### Net spin moment per atom, density of states near the Fermi level and degree of spin polarisation near the Fermi level of crystals of two elements

The table that follows gathers 8 crystals of two elements together with their net spin moment per atom, density of states near the Fermi level and degree of spin polarisation near the Fermi level. The values are not measured but calculated, with MGGAC as implemented in VASP. I did not relax the structures with the method used for the properties but beforehand, with PBEsol.

| crystal | net moment per atom (μB) | DOS within 0.2 eV of the Fermi level (states/eV per atom) | degree of spin polarisation (%) |
|---|---|---|---|
| MnNi (CsCl type) | 2.432 | 0.414 | 30.6 |
| MnCo (CsCl type) | 2.046 | 0.750 | 79.1 |
| MnRu (CsCl type) | 1.593 | 0.487 | 55.2 |
| MnFe (CsCl type) | 1.524 | 0.772 | 87.5 |
| Nb2Co7 (C2/m) | 1.088 | 0.999 | 44.9 |
| CrNi5 (Cmmm) | 0.831 | 0.851 | 4.5 |
| CrPt5 (Cmmm) | 0.644 | 1.012 | 38.4 |
| YCo2 (cubic Laves) | 0.625 | 0.715 | 60.2 |

The degree of spin polarisation near the Fermi level ranges from 4.5 % for CrNi5 to 87.5 % for MnFe. I can see no clear relation between degree of spin polarisation near the Fermi level and density of states near the Fermi level in this table. Averaged over the 4 crystals that contain manganese, the degree of spin polarisation near the Fermi level is 63.1 %. For the remaining crystals the mean is 37.0 %.